The table lists the elastic constant C13, longitudinal speed of sound, elastic constant C33 and lattice parameter a of 13 crystals of the NiAs type, calculated with PET-OMat-S in UPET 0.3.1.

| crystal | C13 (GPa) | longitudinal speed of sound (km/s) | C33 (GPa) | a (Å) |
|---|---|---|---|---|
| HfN | 117.7 | 5.6 | 472.12 | 3.16 |
| ZrN | 113.7 | 7.6 | 468.07 | 3.19 |
| HfSe | 80.9 | 4.8 | 256.10 | 3.45 |
| NiS | 106.8 | 5.2 | 177.07 | 3.45 |
| ScS | 88.1 | 6.6 | 158.81 | 3.63 |
| TiAs | 108.3 | 5.7 | 161.04 | 3.64 |
| NiSe | 83.4 | 4.4 | 158.01 | 3.70 |
| NiTe | 64.7 | 4.0 | 132.67 | 4.01 |
| CuSn | 48.5 | 3.6 | 90.30 | 4.19 |
| PtSb | 100.4 | 3.5 | 173.22 | 4.20 |
| PdPb | 63.6 | 3.0 | 116.21 | 4.29 |
| PtPb | 53.0 | 2.8 | 191.75 | 4.41 |
| AuSn | 50.0 | 2.9 | 127.20 | 4.44 |

Among these crystals, ZrN has the highest longitudinal speed of sound (7.6 km/s) and PtPb the lowest longitudinal speed of sound (2.8 km/s). A higher longitudinal speed of sound is, for most entries, accompanied by a smaller lattice parameter a.

Compared with HfSe, TiAs combines a higher longitudinal speed of sound (5.7 km/s versus 4.8 km/s) with a larger lattice parameter a (3.64 Å versus 3.45 Å), contrary to the tendency stated above. The tendency is also not followed by ScS relative to HfN. The longitudinal speed of sound is higher for ScS (6.6 km/s) than for HfN (5.6 km/s), whereas the lattice parameter a is larger for ScS (3.63 Å) than for HfN (3.16 Å).